Table of volumes per atom for crystals that contain magnesium

The volumes per atom in this table were calculated for 13 crystals that contain magnesium with PBE. The calculations were run in the unnamed code. The mean atomic mass is included for comparison. It follows from the formula and was not calculated.

```
crystal   structure  volume per atom (Å³)  mean atomic mass (u)
MgH4         I4/mmm                   6.2                   5.7
Mg2NCl         R-3m                  14.3                  24.5
Mg3H       P6_3/mcm                  17.3                  18.5
Mg2O      CdI2 type                  13.8                  21.5
Mg2Te3O        Cmmm                  32.0                  74.6
Mg2Ti2O3     P6/mmm                  22.0                  27.5
Mg3F2         P-3m1                  19.3                  22.2
MgO5         P4/mmm                  10.3                  17.4
Mg5SiSb2     P4/mmm                  24.6                  49.1
MgO            Cmcm                  12.2                  20.2
Mg8H          P-3m1                  20.4                  21.7
MgZn3Te4      P-4m2                  30.7                  91.4
Mg5NiS6       P-3m1                  17.2                  31.0
```

Where the volume per atom is larger, the mean atomic mass is mostly higher as well. For Mg8H (volume per atom 20.4 Å³, mean atomic mass 21.7 u) and Mg5NiS6 (volume per atom 17.2 Å³, mean atomic mass 31.0 u), the tendency fails: the larger volume per atom belongs to Mg8H, yet its mean atomic mass is lower. At 32.0 Å³, the volume per atom of Mg2Te3O is the largest listed here. The smallest value, 6.2 Å³, is that of MgH4.